# Computed formation energy and transverse speed of sound across crystals that contain silver

Calculated values of formation energy and transverse speed of sound are given for 6 crystals that contain silver. The calculations used PBE in the unnamed plane-wave code.

<table>
<tr><th>crystal</th><th>formation energy (eV/atom)</th><th>transverse speed of sound (km/s)</th></tr>
<tr><td>Ag2S (Cmcm)</td><td>-0.0686</td><td>1.177</td></tr>
<tr><td>MgScTlAg (F-43m)</td><td>-0.2505</td><td>1.899</td></tr>
<tr><td>MgAg2SiS4 (Pmn2_1)</td><td>-0.6625</td><td>2.166</td></tr>
<tr><td>SrAg4PbO4 (C2)</td><td>-0.8470</td><td>1.262</td></tr>
<tr><td>AgSbO3 (Fd-3m)</td><td>-0.9427</td><td>3.067</td></tr>
<tr><td>Na5Li2AgO4 (C2/m)</td><td>-1.0872</td><td>2.230</td></tr>
</table>

Ag2S has the highest formation energy (-0.0686 eV/atom), while Na5Li2AgO4 has the lowest formation energy (-1.0872 eV/atom). As a tendency, a higher transverse speed of sound goes with a lower formation energy.

For MgScTlAg and SrAg4PbO4 the order is different: MgScTlAg has the higher transverse speed of sound (1.899 km/s versus 1.262 km/s), while its formation energy (-0.2505 eV/atom) is higher than that of SrAg4PbO4 (-0.8470 eV/atom). The 3 crystals that contain oxygen have a mean formation energy of -0.9590 eV/atom, against -0.3272 eV/atom for the others.